UPET calculations with PET-OMAD-S gave the density, formation energy and volume per atom of the 13 crystals of space group R3m that contain nitrogen in the table. The mean atomic mass is given by the formula rather than calculated.

```
crystal     density (g/cm³)  formation energy (eV/atom)  volume per atom (Å³)  mean atomic mass (u)
TiTaCN                 10.4                      -1.274                10.202                 63.71
TiNbCN                  6.8                      -1.247                10.208                 41.70
TiVCN                   5.7                      -1.192                 9.064                 31.21
YSc3Ga3N7               5.8                      -1.184                10.836                 37.93
ScAl2InN4               5.6                      -1.062                10.078                 33.72
NbVCN                   7.2                      -0.899                 9.762                 42.47
ScBN2                   3.5                      -0.799                 9.842                 20.95
WMoN                   13.8                      -0.387                11.748                 97.93
InN                     6.9                      -0.010                15.534                 64.41
InBSbN                  6.4                       0.048                17.007                 65.35
Ga2In3Sb4N              5.9                       0.081                27.946                 98.50
In3B2N5                 6.3                       0.110                11.575                 43.61
In2AsN                  6.2                       0.121                21.334                 79.64
```

The volume per atom ranges from 9.064 Å³ for TiVCN to 27.946 Å³ for Ga2In3Sb4N. In this table, a larger volume per atom usually comes with a higher mean atomic mass. Not every pair fits. Although the volume per atom of YSc3Ga3N7 is larger than that of TiTaCN (10.836 Å³, 10.202 Å³), its mean atomic mass, 37.93 u, is lower than the 63.71 u of TiTaCN.